## Data on crystals of four elements: shear modulus, density, bulk modulus and longitudinal speed of sound

Calculations with PET-OMat-S in UPET 0.3.1 gave the shear modulus, density, bulk modulus and longitudinal speed of sound listed here for 18 crystals of four elements. Whether each of these crystals can be made is not shown by such calculations. Some exist only on paper.

| crystal | structure | shear modulus (GPa) | density (g/cm³) | bulk modulus (GPa) | longitudinal speed of sound (km/s) |
|---|---|---|---|---|---|
| Li4SiGeSe6 | Cm | 13.76 | 3.466 | 28.67 | 3.68 |
| CaCdPCl | Pmm2 | 22.34 | 3.740 | 39.21 | 4.30 |
| ZnHg5Se5S | Pm | 15.70 | 7.177 | 43.45 | 3.00 |
| AlGaInP3 | Cm | 40.72 | 3.736 | 71.96 | 5.81 |
| Fe12SnPbBi2 | P-6m2 | 42.19 | 9.726 | 81.80 | 3.77 |
| Al3Ga3Bi2N4 | Cm | 47.63 | 6.529 | 89.78 | 4.85 |
| NbGaCS | R3m | 58.88 | 6.069 | 97.82 | 5.39 |
| SrMgZnN2 | P2/c | 70.59 | 4.785 | 100.24 | 6.37 |
| La2AlFeO6 | C2/m | 84.13 | 6.417 | 109.86 | 5.88 |
| Sc4Fe3CoRh4 | P2/m | 56.65 | 7.333 | 115.61 | 5.11 |
| ZrHfInC | P-6m2 | 78.64 | 9.072 | 116.55 | 4.94 |
| ScAl2InN4 | Aem2 | 74.13 | 4.373 | 153.59 | 7.60 |
| CoNiRuSi6 | Imm2 | 42.87 | 5.168 | 163.21 | 6.54 |
| TaInCoRu | P4mm | 69.87 | 12.015 | 166.97 | 4.65 |
| Y2Sc5InN8 | Pm | 121.48 | 5.219 | 176.04 | 8.05 |
| Sc3GaInN5 | Cm | 108.67 | 5.612 | 183.22 | 7.65 |
| AlGa2BN4 | P-42m | 139.92 | 4.927 | 209.41 | 8.96 |
| TaNbMoC3 | Imm2 | 175.18 | 10.160 | 301.32 | 7.26 |

The shear modulus and the longitudinal speed of sound tend to rise together: a higher shear modulus usually goes with a higher longitudinal speed of sound. ZrHfInC and CoNiRuSi6 go against this tendency. The shear modulus of ZrHfInC is higher (78.64 GPa against 42.87 GPa), yet its longitudinal speed of sound is lower: 4.94 km/s against 6.54 km/s. The shear modulus hardly differs between Fe12SnPbBi2 (42.19 GPa) and CoNiRuSi6 (42.87 GPa), while the longitudinal speed of sound does: 3.77 km/s against 6.54 km/s.